**Crystals that contain bismuth: mean nearest-neighbour distance and density**

This table collects 18 crystals that contain bismuth together with their mean nearest-neighbour distance and density. The values come from calculations with r2SCAN, run in VASP 6.6.1. Unlike the other columns, the mean atomic mass is not calculated from the crystal structure but from the formula alone.

\begin{tabular}{lrrrr}
\hline
crystal & structure & mean nearest-neighbour distance (Å) & mean atomic mass (u) & density (g/cm³) \\
\hline
Nb3Bi & Pm-3n & 2.76 & 121.92 & 10.56 \\
AgBi2 & P6/mmm & 3.20 & 175.28 & 10.29 \\
TiBi & NiAs type & 2.89 & 128.42 & 8.93 \\
TaBiO4 & Cmmm & 2.04 & 75.65 & 8.85 \\
BiO2 & rutile & 2.22 & 80.33 & 8.66 \\
TiBiO3 & R-3c & 2.10 & 60.97 & 8.37 \\
Ti3Bi & P6\_3/mmc & 2.88 & 88.15 & 7.89 \\
CuBiO2 & Immm & 1.92 & 76.13 & 7.65 \\
BiAsO4 & P2\_1/c & 1.81 & 57.98 & 7.13 \\
Ba2VBiN4 & P4mm & 2.22 & 73.83 & 6.79 \\
Bi5Sb3Se12 & Pm & 2.72 & 117.89 & 6.65 \\
KHf2BiSe6 & P4/mmm & 2.77 & 107.89 & 6.43 \\
CuBiBr4 & R-3m & 2.54 & 98.69 & 5.72 \\
Li2VBiO6 & P4/m & 1.99 & 36.98 & 5.51 \\
Ba4BiSb & P4/mmm & 3.60 & 146.68 & 5.48 \\
CsRbAgBiF6 & F-43m & 2.48 & 64.92 & 5.35 \\
Cs2AgBiI6 & Fm-3m & 3.26 & 134.41 & 4.99 \\
K4VBiCl12 & R-3m & 2.68 & 46.76 & 2.80 \\
\hline
\end{tabular}

As a general tendency, the mean nearest-neighbour distance is larger where the mean atomic mass is higher. CuBiO2 and K4VBiCl12 go against this. With 76.13 u, CuBiO2 has the higher mean atomic mass (for K4VBiCl12 it is 46.76 u), but the mean nearest-neighbour distance of CuBiO2, 1.92 Å, is smaller than that of K4VBiCl12, 2.68 Å.

Likewise, Bi5Sb3Se12 has a higher mean atomic mass than Ti3Bi (117.89 u and 88.15 u), and still its mean nearest-neighbour distance (2.72 Å) is smaller than that of Ti3Bi (2.88 Å). The largest mean nearest-neighbour distance belongs to Ba4BiSb (3.60 Å), and the smallest to BiAsO4 (1.81 Å). One caution: these calculations can't show whether every crystal here can be made. Some are only known on paper.